Below are the band gaps of 19 crystals of space group Pmmm. They come from HSE06 calculations in VASP. The structures come from an earlier relaxation with PBEsol. The mean atomic mass comes from the chemical formula, not from the calculations.

| crystal | mean atomic mass (u) | band gap (eV) |
|---|---|---|
| SiGeSn2O8 | 39 | 2.992 |
| Sr4ZrTi3O12 | 39 | 3.539 |
| Pb8Te7S | 161 | 0.842 |
| SiGeO4 | 27 | 5.001 |
| SrMgHfTiO6 | 43 | 3.583 |
| HfTiO4 | 48 | 3.354 |
| W2MoTeO12 | 49 | 1.083 |
| SiGePb2O8 | 54 | 0.731 |
| CsGeI2Cl | 99 | 2.401 |
| TiSiO4 | 23 | 2.910 |
| HfSiGeSnO8 | 44 | 3.227 |
| Ti2NbVO8 | 31 | 0.000 |
| NbWO5 | 51 | 0.000 |
| Ti3GeO8 | 29 | 2.995 |
| NbVCr2O8 | 31 | 0.000 |
| Cs2GeSnBrCl5 | 71 | 0.705 |
| Ta2NbVO8 | 53 | 0.000 |
| BaZrHfPbO6 | 71 | 4.760 |
| ZrTi2WO8 | 42 | 0.000 |

Band gap and mean atomic mass vary without a clear pattern across the table. On average, the band gap is 0.000 eV for the 4 crystals that contain niobium. For the rest, it is 2.542 eV.